## Mean nearest-neighbour distances across crystals that contain tantalum

The table below lists mean nearest-neighbour distances for 10 crystals that contain tantalum. These are calculated values, obtained with MACE-MPA-0 using MACE. The mean atomic mass in the table is not a calculated result. It follows directly from the formula.

| crystal | structure | mean nearest-neighbour distance (Å) | mean atomic mass (u) |
|---|---|---|---|
| YTaGe2O8 | I-4m2 | 1.84 | 45.3 |
| TaW2 | I4/mmm | 2.77 | 182.9 |
| HfTaCN | P3m1 | 2.27 | 96.4 |
| TiTaAl9W | Fmm2 | 2.64 | 54.6 |
| TaFe2 | P6_3/mmc | 2.52 | 97.5 |
| BaSrTaSnO6 | P4mm | 2.19 | 62.1 |
| Ta2CrCN2 | Imm2 | 2.07 | 75.7 |
| TaNbW3 | I4mm | 2.77 | 165.1 |
| TaInB4 | Pmmm | 2.03 | 56.5 |
| TiTaCoRu | P4mm | 2.63 | 97.2 |

In most cases, a crystal whose mean atomic mass is higher also has a mean nearest-neighbour distance that is larger. An example that does not fit is HfTaCN against TiTaAl9W: 96.4 u against 54.6 u in mean atomic mass, but 2.27 Å against 2.64 Å in mean nearest-neighbour distance, so the mean nearest-neighbour distance of HfTaCN is smaller.